## Densities of states near the Fermi level for a set of crystals of space group I4/mmm that contain carbon

The table lists the densities of states near the Fermi level of 13 crystals of space group I4/mmm that contain carbon, calculated with LDA in FLEUR. The structures used here are those relaxed with PBEsol. The mean atomic mass is not a calculated result. It follows from the formula.

| crystal | mean atomic mass (u) | DOS within 0.2 eV of the Fermi level (states/eV per atom) |
|---|---|---|
| LuNi2B2C | 54.33 | 0.51 |
| ZrTa2C3 | 81.53 | 0.30 |
| LuAu2B2C | 100.42 | 0.23 |
| YNi2B2C | 39.99 | 0.47 |
| TbNi2B2C | 51.66 | 1.85 |
| HfTi2C3 | 51.71 | 0.14 |
| Hf5C2N3 | 95.85 | 0.24 |
| HfTa2NbC4 | 85.17 | 0.29 |
| ZrTi2C3 | 37.17 | 0.14 |
| Ti2VC3 | 30.45 | 0.36 |
| YC2 | 37.64 | 0.25 |
| LuC2 | 66.33 | 0.23 |
| ZrHf2C3 | 80.71 | 0.14 |

Sorting by the density of states near the Fermi level does not give any clear pattern in the mean atomic mass. Of the crystals in the table, 3 contain nickel. Their mean density of states near the Fermi level is 0.94 states/eV per atom, against 0.23 states/eV per atom for the remaining ones.